# Formation energy and net spin moment per atom outside the frozen 4f shells of crystals of four elements

Below, 10 crystals of four elements are listed together with their formation energy and net spin moment per atom outside the frozen 4f shells. All values were computed in VASP with PBE+U.

| crystal | structure | formation energy (eV/atom) | net moment per atom, without frozen 4f (μB) |
|---|---|---|---|
| GdTmMnB2 | Pnma | -0.059 | 1.30 |
| Nd2GdAlCo3 | Cmcm | -0.222 | 0.88 |
| EuTmNi8B2 | P6/mmm | -0.355 | 0.58 |
| Eu2TmGa9Pt2 | Immm | -0.579 | 1.02 |
| GdErMn12P7 | P-6 | -0.702 | 0.42 |
| NdNi6AgO8 | R-3 | -1.174 | 0.00 |
| KNdV3O8 | R-3 | -2.519 | 0.23 |
| DyCrTeO6 | P-31c | -2.547 | 0.33 |
| Tb2VMnO6 | P2_1/c | -3.174 | 0.00 |
| LiTb4CrO8 | Cmmm | -3.361 | 0.00 |

A larger net spin moment per atom outside the frozen 4f shells is, for most entries, accompanied by a higher formation energy. This does not apply to every pair. DyCrTeO6 has a larger net spin moment per atom outside the frozen 4f shells than NdNi6AgO8 (0.33 μB and 0.00 μB) and nevertheless a lower formation energy (-2.547 eV/atom and -1.174 eV/atom).

Calculations of this kind do not show whether all of these crystals can be made, and some of them exist only on paper.